### Crystals that contain antimony: Young's modulus and formation energy

The data set covers 7 crystals that contain antimony. For each of them the table gives the Young's modulus and formation energy, calculated with PET-OMat-S in UPET 0.3.1.

```
crystal      structure  Young's modulus (GPa)  formation energy (eV/atom)
GaSb         NiAs type                     23                      0.0670
CdSnSb2           P3m1                     33                      0.0059
Co3NiSb3As5         Pm                    124                     -0.1956
AlGa2In2Sb5      I-4m2                     57                     -0.1180
In3Sb2P          I-4m2                     57                     -0.1153
Mg6SbPN2        P4/mmm                    141                     -0.6788
Ga2SbAsP2         Imm2                     60                     -0.0853
```

In this table GaSb reaches the highest formation energy, 0.0670 eV/atom, while Mg6SbPN2 has the lowest formation energy, -0.6788 eV/atom. On the whole, a higher Young's modulus goes with a lower formation energy in this table. Against this tendency, the formation energy of Ga2SbAsP2 (-0.0853 eV/atom) is higher than that of AlGa2In2Sb5 (-0.1180 eV/atom), although Ga2SbAsP2 has a higher Young's modulus (60 GPa against 57 GPa). The 3 crystals that contain phosphorus have a mean formation energy of -0.2931 eV/atom, the others one of -0.0602 eV/atom.